This table collects calculated mean nearest-neighbour distance and density for 14 crystals that contain silicon. The method throughout is PBE, and the program is GPAW. Unlike the other columns, the mean atomic mass was not calculated but simply taken from the formula.

| crystal | mean atomic mass (u) | mean nearest-neighbour distance (Å) | density (g/cm³) |
|---|---|---|---|
| SiGe5C4 (Cm) | 43.93 | 1.94 | 5.27 |
| Si4Sn3C (Pmm2) | 60.06 | 2.31 | 4.46 |
| SiGe (Pmc2_1) | 50.36 | 2.40 | 3.79 |
| CeCo2Si2 (I4/mmm) | 62.83 | 2.45 | 6.84 |
| MgV2SiO8 (Amm2) | 23.52 | 1.72 | 3.41 |
| Li3SiC2 (Imm2) | 12.15 | 1.87 | 1.33 |
| Si3Sb4 (P6_3/m) | 81.61 | 2.65 | 4.13 |
| LaRu3Si2 (P6/mmm) | 83.05 | 2.58 | 8.16 |
| PtIrSi2 (Pmn2_1) | 110.87 | 2.42 | 12.34 |
| Si6GeSnC8 (Cm) | 28.50 | 1.91 | 4.13 |
| HfWSi2 (P4/mmm) | 104.62 | 2.68 | 10.87 |
| ZnSiTe3 (R3c) | 95.25 | 2.71 | 5.89 |
| Si2Ge (Imm2) | 42.93 | 2.39 | 3.31 |
| Si2GeSnO8 (Pmmm) | 31.29 | 1.85 | 5.37 |

The density and the mean atomic mass tend to go together here. Where the density is higher, the mean atomic mass is mostly higher as well. Compare Si2GeSnO8 with Si3Sb4: the density of Si2GeSnO8 is higher (5.37 g/cm³ against 4.13 g/cm³), while its mean atomic mass is lower (31.29 u against 81.61 u). This runs against the tendency.

Si3Sb4 has heavier atoms than Si2GeSnO8 and is still less dense. The larger volume per atom of Si3Sb4, 32.8 Å³ compared with 9.7 Å³, accounts for this, since density is mean atomic mass divided by volume per atom. Another case that does not follow the tendency involves Si6GeSnC8 and Si2Ge. With 4.13 g/cm³, the density of Si6GeSnC8 is higher than the 3.31 g/cm³ of Si2Ge, while the mean atomic mass of Si6GeSnC8 is lower, 28.50 u against 42.93 u. Although the atoms of Si2Ge are heavier than those of Si6GeSnC8, Si2Ge has the lower density. This is because its volume per atom is larger, 21.5 Å³ compared with 11.5 Å³, which more than makes up for the heavier atoms. The highest density in the table belongs to PtIrSi2 (12.34 g/cm³). The lowest density belongs to Li3SiC2 (1.33 g/cm³). The densities here are likely slightly too low, because PBE usually gives volumes a little larger than measured.